### Crystals of space group P6_3/mmc: mean nearest-neighbour distance, density and density of states near the Fermi level

Below are the mean nearest-neighbour distance, density and density of states near the Fermi level of 10 crystals of space group P6_3/mmc. We calculated them with TPSS, using VASP.

| crystal | mean nearest-neighbour distance (Å) | density (g/cm³) | DOS within 0.2 eV of the Fermi level (states/eV per atom) |
|---|---|---|---|
| Al | 2.83 | 2.77 | 0.399 |
| TiAlAg | 2.67 | 6.17 | 0.944 |
| Au | 2.89 | 18.73 | 0.290 |
| Mg2AsTe2 | 2.85 | 4.89 | 0.728 |
| TaGe | 2.54 | 9.79 | 0.840 |
| TiGe | 2.51 | 4.79 | 0.280 |
| Pd | 2.75 | 11.85 | 2.174 |
| TiN | 2.03 | 4.56 | 0.506 |
| Sn | 2.86 | 5.46 | 0.042 |
| RuSi | 2.34 | 6.37 | 0.300 |

Pd has the highest density of states near the Fermi level in the table, at 2.174 states/eV per atom. Sn has the lowest density of states near the Fermi level, at 0.042 states/eV per atom. These crystals show no clear relation between density of states near the Fermi level and density.